# Point defects in crystals that contain silicon compared by gap between filled and empty levels and maximum atomic spin moment

Calculated values only: gap between filled and empty levels and maximum atomic spin moment of 9 point defects in crystals that contain silicon, obtained with GPAW 26.7.0 at the r2SCAN level.

| crystal | crystal structure | defect | gap between filled and empty levels (eV) | max. spin moment of an atom (μB) |
|---|---|---|---|---|
| Ge2SiN4 | I-42d | B-doped, cell of 28 atoms | 0.000 | 0.053 |
| HfSiC2 | P3m1 | As-doped, cell of 32 atoms | 0.065 | 0.102 |
| Si2GeN4 | P1 | N vacancy (site 8 of 16), cell of 27 atoms | 1.085 | 0.175 |
| Si4SnC5 | P3m1 | Bi-doped, cell of 40 atoms | 0.315 | 0.186 |
| Si3Ge2SnN8 | Pm | In-doped, cell of 28 atoms | 0.000 | 0.187 |
| Si2Ge3SnN8 | Pm | 6.25% C | 1.202 | 0.259 |
| Hf3Si3N8 | C2 | N vacancy (site 4 of 4), cell of 27 atoms | 0.509 | 0.304 |
| Si5SnC6 | P3m1 | Si interstitial, cell of 49 atoms | 0.049 | 0.335 |
| SiGe | Cm | Mn-doped, cell of 30 atoms | 0.000 | 3.556 |

For these entries, maximum atomic spin moment and gap between filled and empty levels appear unrelated. Between B-doped Ge2SiN4 (0.053 μB) and Mn-doped SiGe (3.556 μB) lies the whole spread of maximum atomic spin moment in this table.